The table below lists the density of states near the Fermi level and formation energy of 10 crystals of space group P4/mmm, as calculated with PBE in Quantum ESPRESSO. The mean atomic mass given in the table is not a result of the calculations but follows directly from the formula.

```
crystal     DOS within 0.2 eV of the Fermi level (states/eV per atom)  formation energy (eV/atom)  mean atomic mass (u)
Sc2AlGaSb4                                                        0.5                     -0.3737                    84
La2CuSi                                                           0.8                     -0.3264                    92
Ca2TiTaO6                                                         0.2                     -2.9718                    40
Fe3Co2Pt                                                          0.7                     -0.0996                    80
Mn2FeSiC                                                          0.8                     -0.1460                    41
Cs2InAuI6                                                         0.1                     -0.9327                   134
SrMnNO2                                                           0.3                     -1.4658                    38
TiMo3                                                             0.8                     -0.1047                    84
LaVSO2                                                            0.6                     -2.1790                    51
TiNbSi2                                                           0.6                     -0.3454                    49
```

The formation energy and the density of states near the Fermi level rise together in most cases, though not in every pair of crystals. Fe3Co2Pt departs from this trend. Its formation energy is higher than that of La2CuSi (-0.0996 eV/atom against -0.3264 eV/atom), yet its density of states near the Fermi level is lower (0.7 states/eV per atom against 0.8 states/eV per atom). The comparison of Cs2InAuI6 with LaVSO2 likewise departs from the trend. Here Cs2InAuI6 exhibits the higher formation energy (-0.9327 eV/atom versus -2.1790 eV/atom), yet its density of states near the Fermi level of 0.1 states/eV per atom is lower than the 0.6 states/eV per atom found for LaVSO2. The formation energy is highest for Fe3Co2Pt, at -0.0996 eV/atom, and lowest for Ca2TiTaO6, at -2.9718 eV/atom.